Calculated density and volume per atom of crystals that contain platinum

Table 1 lists the density and volume per atom of 17 crystals that contain platinum, calculated at the MACE-MPA-0 level with MACE. Mean atomic masses were taken from the formulas and are not results of the calculations.

\begin{tabular}{lrrrr}
\hline
crystal & structure & density (g/cm³) & mean atomic mass (u) & volume per atom (Å³) \\
\hline
FeNi4Cu2Pt & P4mm & 10.6 & 76.6 & 12.0 \\
CoNi2Cu4Pt & P4/mmm & 10.7 & 78.2 & 12.1 \\
CdPt3O6 & Cmmm & 10.8 & 79.4 & 12.2 \\
Co2Ni2Pt & R3m & 11.7 & 86.1 & 12.2 \\
Fe5Pt & Cmmm & 10.3 & 79.1 & 12.7 \\
Cu9Pt2Rh & P4/mmm & 11.4 & 88.7 & 12.9 \\
Co2Ni3Pt3 & Pmmm & 14.1 & 109.9 & 12.9 \\
V5Ni4Pt4Ge3 & Pm & 11.4 & 93.0 & 13.6 \\
MnFePt & I4mm & 12.3 & 102.0 & 13.8 \\
Co2NiPtSi8 & C2/m & 6.0 & 49.7 & 13.9 \\
Fe3Pd3Pt2 & P-4m2 & 12.6 & 109.6 & 14.4 \\
Co2Pt4Ge3 & Amm2 & 14.3 & 124.0 & 14.4 \\
PtRu & P-3m1 & 16.6 & 148.1 & 14.8 \\
CrPt3 & Cu3Au type & 17.5 & 159.3 & 15.1 \\
AlAuPt10P2 & Pmmm & 17.1 & 159.8 & 15.5 \\
PdPtTe4 & Pca2\_1 & 9.0 & 135.3 & 25.1 \\
Cs2Pt3Se4 & Fmmm & 6.9 & 129.7 & 31.3 \\
\hline
\end{tabular}

Of all entries, Cs2Pt3Se4 has the largest volume per atom (31.3 Å³) and FeNi4Cu2Pt the smallest (12.0 Å³). Crystals with a higher mean atomic mass tend to have a larger volume per atom as well. Exceptions do occur. Co2Ni2Pt has a higher mean atomic mass than Co2NiPtSi8 (86.1 u against 49.7 u), yet its volume per atom is smaller (12.2 Å³ against 13.9 Å³). A further exception is CrPt3 compared with Cs2Pt3Se4: its mean atomic mass is higher (159.3 u against 129.7 u), yet its volume per atom is smaller (15.1 Å³ against 31.3 Å³).